Effective electron mass, effective hole mass and band gap of crystals that contain phosphorus

We calculated the effective electron mass, effective hole mass and band gap of 11 crystals that contain phosphorus with optB88-vdW. The runs were done in CP2K. The table shows the results.

```
crystal            electron mass (mₑ)  hole mass (mₑ)  band gap (eV)
CsSbP2O8 (P-3)                  1.133           2.503            2.5
Na3P (ReO3 type)                0.182           1.399            0.4
Cu3P (ReO3 type)                0.309           0.762            0.9
Ag3P (ReO3 type)                0.314           0.678            1.5
B2PN (Cmm2)                     0.434           0.510            0.9
SnPSe3 (C2/m)                   0.199           0.432            0.3
AlB3P2N2 (Pmm2)                 0.555           0.396            0.6
Al3Ga2InP6 (P3m1)               0.139           0.359            1.0
Al6SbP5 (P3m1)                  0.372           0.291            0.4
AlInP2 (P-4m2)                  0.140           0.239            1.5
AlGa4P5 (R3m)                   0.110           0.209            1.5
```

The band gap and the effective electron mass show no clear relation in this table. The band gap is largest for CsSbP2O8 (2.5 eV) and smallest for SnPSe3 (0.3 eV).